Values of minimum direct gap and ionisation energy in films with (11-20) faces

The minimum direct gap and ionisation energy of 8 films with (11-20) faces are given in the table. All of them were obtained from calculations with revTPSS in VASP. The structures were not relaxed with the same method. That step had been done with PBE beforehand.

| crystal | crystal structure | film | minimum direct gap (eV) | ionisation energy (eV) |
|---|---|---|---|---|
| Al4SbAs2P(11-20) | R3m | 8.2 Å | 1.27 | 5.24 |
| InN(11-20) | wurtzite | 9.0 Å | 0.44 | 5.27 |
| Li4SeS(11-20) | R-3m | 6.2 Å | 3.25 | 5.30 |
| ZnHg4Se5(11-20) | R3m | 4.4 Å | 1.42 | 5.55 |
| InAlSb2(11-20) | R3m | 6.8 Å | 0.40 | 4.82 |
| Si5Sn(11-20) | P3m1 | 8.0 Å, H-capped | 1.19 | 4.78 |
| Cd2SeS(11-20) | P3m1 | 8.6 Å | 1.85 | 6.03 |
| BaSrF4(11-20) | R-3m | 6.4 Å | 5.43 | 6.17 |

The ionisation energy is highest for BaSrF4(11-20) (6.17 eV) and lowest for Si5Sn(11-20) (4.78 eV). As a rough guide, the crystals whose ionisation energy is higher are mostly also the ones whose minimum direct gap is larger.

The tendency does not hold for InN(11-20) and Al4SbAs2P(11-20). Although InN(11-20) has a higher ionisation energy (5.27 eV against 5.24 eV), its minimum direct gap (0.44 eV) is smaller than that of Al4SbAs2P(11-20) (1.27 eV). A similar ionisation energy does not guarantee a similar minimum direct gap. InN(11-20) and Li4SeS(11-20) sit at 5.27 eV and 5.30 eV, yet their minimum direct gap values are 0.44 eV and 3.25 eV.